I ran WC calculations in SIESTA 5.4.2 for 8 crystals of space group P3m1 that contain gold, and the table gives their lattice parameter c, density of states near the Fermi level and formation energy. The mean atomic mass is fixed by the formula of each crystal, so it is not an output of the calculations.

| crystal | c (Å) | DOS within 0.2 eV of the Fermi level (states/eV per atom) | formation energy (eV/atom) | mean atomic mass (u) |
|---|---|---|---|---|
| In2NiCu2Au | 5.4415 | 0.3 | −0.035 | 102 |
| InNi2AuSb | 5.4111 | 0.4 | −0.109 | 110 |
| In2Co2NiAu | 5.3429 | 0.9 | 0.100 | 101 |
| In2NiAuPd2 | 5.5672 | 0.4 | −0.319 | 116 |
| In2NiAg2Au | 5.7089 | 0.3 | −0.023 | 117 |
| AuPdSiSb | 5.7290 | 0.4 | −0.089 | 113 |
| InAuPdSb | 5.6052 | 0.4 | −0.266 | 135 |
| GaAuPdSb | 5.7180 | 0.3 | −0.235 | 124 |

- Of the crystals in the table, AuPdSiSb has the largest lattice parameter c, at 5.7290 Å, and In2Co2NiAu has the smallest lattice parameter c, at 5.3429 Å.
- Crystals with a larger lattice parameter c mostly have a higher mean atomic mass as well.
- AuPdSiSb does not follow this: its lattice parameter c is larger than that of InAuPdSb (5.7290 Å against 5.6052 Å), yet its mean atomic mass is lower (113 u against 135 u).